Listed below are 17 films that contain tantalum together with their work function, net spin moment per atom and density of states near the Fermi level. These values were obtained from calculations with PBEsol performed in Quantum ESPRESSO 7.5.

```
crystal,crystal structure,film,work function (eV),net moment per atom (μB),DOS within 0.2 eV of the Fermi level (states/eV per atom)
TiTaSiGe(11-20),–,"7 Å, Ge at the surface",4.598,0.05,0.81
Ta5Al6Co9(0001),–,"10 Å, Al at the surface",4.278,0.06,0.79
Ta2CoMo(110),Heusler,8.8 Å,4.713,0.10,0.87
Ta5Co9Ag6(0001),–,"10 Å, Ag at the surface",5.145,0.10,0.66
Ta2Nb3VC3(11-20),–,"9 Å, V at the surface",3.567,0.10,0.61
Ta3Mo2N5(10-10),–,"8 Å, Mo at the surface",4.393,0.11,0.58
ScTaFeRu(110),P4mm,8.7 Å,4.409,0.13,0.85
TiTaO4(010),Cmmm,6.7 Å,3.977,0.15,0.38
TaCrC2(10-10),R-3m,4.4 Å,4.236,0.15,0.48
TaVN2(11-20),P-6m2,8.5 Å,4.184,0.15,0.39
Ta3V2N5(10-10),–,"8 Å, V at the surface",3.865,0.22,0.58
TaVO4(100),Cmmm,6.6 Å,4.465,0.29,0.31
Ta3Fe(001),–,"13 Å, Fe at the surface",4.353,0.46,1.27
TaCrO4(100),Cmmm,12.9 Å,4.901,0.48,0.33
TaCo3(0001),–,"10 Å, Co at the surface",5.028,0.54,0.87
Ta2Fe(110),–,"14 Å, Fe at the surface",4.155,0.71,1.24
TaMn2Al(110),Heusler,6.3 Å,4.826,0.86,0.94
```

The net spin moment per atom ranged from 0.05 μB for TiTaSiGe(11-20) to 0.86 μB for TaMn2Al(110). The values in the table gave no indication that the net spin moment per atom depended on the density of states near the Fermi level in a systematic way.